### Films with (110) faces: ionisation energy and minimum direct gap

We calculated ionisation energy and minimum direct gap for 7 films with (110) faces with PW91, running PySCF. The values follow. The structures used here had been relaxed with PBEsol.

| crystal | crystal structure | film | ionisation energy (eV) | minimum direct gap (eV) |
|---|---|---|---|---|
| CdSe(110) | – | 9 Å, Se at the surface | 5.68 | 1.48 |
| AlAgS2(110) | I-42d | 6.0 Å | 6.19 | 1.98 |
| AlP(110) | zinc blende | 13.6 Å | 5.78 | 1.40 |
| BN(110) | zinc blende | 5.1 Å | 6.62 | 3.37 |
| SnSe2(110) | I-42d | 8.2 Å | 5.85 | 1.14 |
| HgTe(110) | zinc blende | 9.2 Å | 4.83 | 0.67 |
| SnS(110) | rock salt | 12.2 Å | 4.40 | 0.66 |

Where the minimum direct gap is larger, the ionisation energy is mostly higher too. CdSe(110) and SnSe2(110) go against this tendency. The minimum direct gap of CdSe(110) is 1.48 eV and that of SnSe2(110) is 1.14 eV, but the ionisation energy of CdSe(110), 5.68 eV, is lower than that of SnSe2(110), 5.85 eV. The highest ionisation energy is that of BN(110), at 6.62 eV, and the lowest is that of SnS(110), at 4.40 eV.